Calculated net spin moments per atom for crystals with the spinel structure

The values of net spin moments per atom shown here for 10 crystals with the spinel structure were obtained from calculations with HSE06, run in the unnamed plane-wave code. The calculations start from structures that had previously been relaxed with PBEsol. The mean atomic mass is not a result of the calculations, but follows directly from the chemical formula.

\begin{tabular}{lrr}
\hline
crystal & net moment per atom (μB) & mean atomic mass (u) \\
\hline
Cr2FeS4 & 0.3 & 41.2 \\
Al2CuO4 & 0.1 & 25.9 \\
MgV2O4 & 0.6 & 27.2 \\
Cr2CoO4 & 0.4 & 32.4 \\
Ga2CuO4 & 0.1 & 38.1 \\
FeAl2O4 & 0.0 & 24.8 \\
MnIn2O4 & 0.0 & 49.8 \\
TiFe2O4 & 1.1 & 31.9 \\
TiCo2O4 & 0.9 & 32.8 \\
MgFe2O4 & 1.4 & 28.6 \\
\hline
\end{tabular}

Knowing the net spin moment per atom of a crystal in this set says little about its mean atomic mass.